This table collects 11 films with (100) faces that contain arsenic. Their mean nearest-neighbour distance and surface energy were calculated with UPET at the PET-MAD-S 1.6 level.

```
crystal           crystal structure    film  mean nearest-neighbour distance (Å)  surface energy (J/m²)
GeAs(100)                      I4mm   9.3 Å                                2.496                    0.6
In5SbAs2P2(100)               I-4m2   6.4 Å                                2.603                    0.6
Al3Ga2As2P3(100)               Imm2   4.0 Å                                2.318                    0.7
Ga3As2P(100)                   Imm2   8.0 Å                                2.374                    0.7
Al5As4P(100)                  I-4m2   8.0 Å                                2.405                    0.9
Al4GaAs2P3(100)                Imm2   5.9 Å                                2.359                    0.9
BaRh2AsP(100)                  I4mm   7.9 Å                                2.527                    1.0
Ca4As2O(100)                 I4/mmm  11.2 Å                                2.557                    1.1
NbAs2(100)                     C2/m   8.1 Å                                2.632                    1.5
NiRhAs(100)                  P4/nmm   7.1 Å                                2.351                    1.6
NbSiAs(100)                  P4/nmm  10.5 Å                                2.583                    2.0
```

The 6 crystals that contain phosphorus have a mean surface energy of 0.8 J/m². The others average 1.4 J/m². Knowing the surface energy of a crystal here tells you little about its mean nearest-neighbour distance.